# How sheets that contain antimony compare in interlayer binding energy, band gap and layer spacing

VASP calculations at the r2SCAN+D3(BJ) level supplied the interlayer binding energy, band gap and layer spacing of the 6 sheets that contain antimony collected here.

| crystal | form | binding energy of the two layers (J/m²) | band gap (eV) | layer spacing (Å) |
|---|---|---|---|---|
| GaSb | turned 180°, Sb over Ga | 0.424 | 0.000 | 9.3001 |
| BiSbSe3 | parallel, Se over Sb | 0.291 | 0.711 | 9.9322 |
| BiSbTe2S | parallel, Te over Sb | 0.295 | 0.712 | 10.2558 |
| BiSbTe2Se | parallel, Te over Sb | 0.294 | 0.733 | 10.4227 |
| Sb2TeSe2 | parallel, Se over Se | 0.189 | 0.904 | 10.7876 |
| BiSbTeSe2 | turned 180°, Se over Se | 0.179 | 1.034 | 10.9150 |

GaSb has the smallest band gap in the set, 0.000 eV, while that of BiSbTeSe2 is the largest, at 1.034 eV. Here layer spacing and band gap follow one and the same ranking from top to bottom, without exception.